# Point defects in crystals that contain germanium: gap between filled and empty levels, defect formation energy, outward shift of the neighbours and maximum shift of a host atom

Listed in this table are 6 point defects in crystals that contain germanium, together with their gap between filled and empty levels, defect formation energy, outward shift of the neighbours and maximum shift of a host atom. All values were calculated with PBE using VASP.

```
crystal     crystal structure                                                defect  gap between filled and empty levels (eV)  defect formation energy (eV)  mean outward shift of neighbours (Å)  max. shift of a host atom (Å)
SiGeSn                   P3m1  Ge vacancy (next to 1 Ge and 3 Sn), cell of 35 atoms                                       0.0                           1.1                                −0.407                           0.46
TiGeO4                   Cmmm                          Ge vacancy, cell of 23 atoms                                       0.2                          10.1                                 0.209                           0.50
Si3GeSn2N8                 C2                   Ge-on-Sn antisite, cell of 28 atoms                                       1.6                          −0.7                                −0.154                           0.17
Si3Ge3N8                 Imm2     Ge-on-Si antisite (6-fold site), cell of 28 atoms                                       2.1                           2.6                                 0.068                           0.08
Si2GeN4                    Pm     Si-on-Ge antisite (site 2 of 2), cell of 28 atoms                                       3.5                          −2.5                                −0.079                           0.09
SiGeO4                 C222_1                   Ge-on-Si antisite, cell of 24 atoms                                       3.9                           3.5                                 0.127                           0.15
```

A tendency is apparent: the maximum shift of a host atom is mostly smaller in those crystals where the gap between filled and empty levels is larger. The tendency does not hold for the Ge-on-Si antisite in SiGeO4 and the Ge-on-Si antisite in Si3Ge3N8. With a gap between filled and empty levels of 3.9 eV, the Ge-on-Si antisite in SiGeO4 lies above the Ge-on-Si antisite in Si3Ge3N8 at 2.1 eV, yet the maximum shift of a host atom of the Ge-on-Si antisite in SiGeO4 is larger, with 0.15 Å against 0.08 Å. All defects considered are neutral. Their energies are given for atoms exchanged with the pure elements.